In this example, SIESTA and PBE were used to calculate the band gaps for 9 crystals of space group R-3m that contain oxygen, and the results are collected in the table below. For the geometry, the structures were taken as relaxed earlier with PBEsol. The column with the mean atomic mass is worked out from the formula and is not an output of the calculations.

```
crystal   band gap (eV)  mean atomic mass (u)
LiCuO2            0.000                  25.6
MgFeO2            0.000                  28.0
MgZnO2            2.712                  30.4
CaCo4O8           0.000                  31.1
ZnNiO2            0.478                  39.0
ScSb5O12          2.952                  47.0
YSb5O12           3.054                  49.4
LaSb5O12          3.060                  52.2
HfSnO4            2.270                  60.2
```

A clear trend appears in ScSb5O12 2.952 eV, YSb5O12 3.054 eV, LaSb5O12 3.060 eV. Going down the group for the one element that changes, the band gap goes up at every step. As a general pattern, the mean atomic mass tends to be higher where the band gap is larger. Some crystals may not follow it. Exceptions do occur, such as MgZnO2 compared with ZnNiO2. With 2.712 eV against 0.478 eV, MgZnO2 has the larger band gap, but its mean atomic mass (30.4 u) is lower than that of ZnNiO2 (39.0 u).